# Computed density and mean nearest-neighbour distance of crystals that contain manganese

For 15 crystals that contain manganese, the table gives the density and mean nearest-neighbour distance. The values come from calculations with MACE-MPA-0, carried out in MACE. No calculation enters the mean atomic mass. It is derived from the formula of each crystal.

| crystal | structure | mean atomic mass (u) | density (g/cm³) | mean nearest-neighbour distance (Å) |
|---|---|---|---|---|
| MnW3 | R-3m | 152 | 16.5 | 2.699 |
| MnW2B2 | P4/mbm | 89 | 14.1 | 2.138 |
| Mn2GaAu | P4/mmm | 94 | 10.3 | 2.690 |
| MnPd | R-3m | 81 | 8.7 | 2.711 |
| TiMnBiAs | P3m1 | 97 | 8.0 | 2.639 |
| V3Mn3Sn2 | Pm | 69 | 7.7 | 2.504 |
| Zr2MnCoSe2 | R3m | 76 | 7.3 | 2.534 |
| Mn2Ni2N | Cmmm | 48 | 7.3 | 1.932 |
| Mn3ZnN | Pm-3m | 49 | 7.3 | 2.066 |
| MnAlCo2 | Heusler | 50 | 7.1 | 2.477 |
| VMn2Si | Heusler | 47 | 6.8 | 2.461 |
| Mn2SiB | Pmn2_1 | 37 | 6.1 | 2.094 |
| MnAs2O6 | P-31m | 33 | 5.0 | 1.912 |
| Mn5NiO8 | R-3m | 33 | 4.8 | 2.016 |
| Li2MnO2 | P-3m1 | 20 | 3.5 | 2.038 |

The mean nearest-neighbour distance is largest for MnPd (2.711 Å). It is smallest for MnAs2O6 (1.912 Å). The mean nearest-neighbour distance broadly follows the mean atomic mass. MnW2B2 and V3Mn3Sn2 form an exception. The mean atomic mass of MnW2B2 (89 u) is higher than that of V3Mn3Sn2 (69 u). Even so, the mean nearest-neighbour distance of MnW2B2 (2.138 Å) is smaller than that of V3Mn3Sn2 (2.504 Å). The comparison of TiMnBiAs and MnPd likewise runs against the tendency. TiMnBiAs has a mean atomic mass of 97 u, which is higher than the 81 u of MnPd. Its mean nearest-neighbour distance of 2.639 Å is nevertheless smaller than the 2.711 Å of MnPd.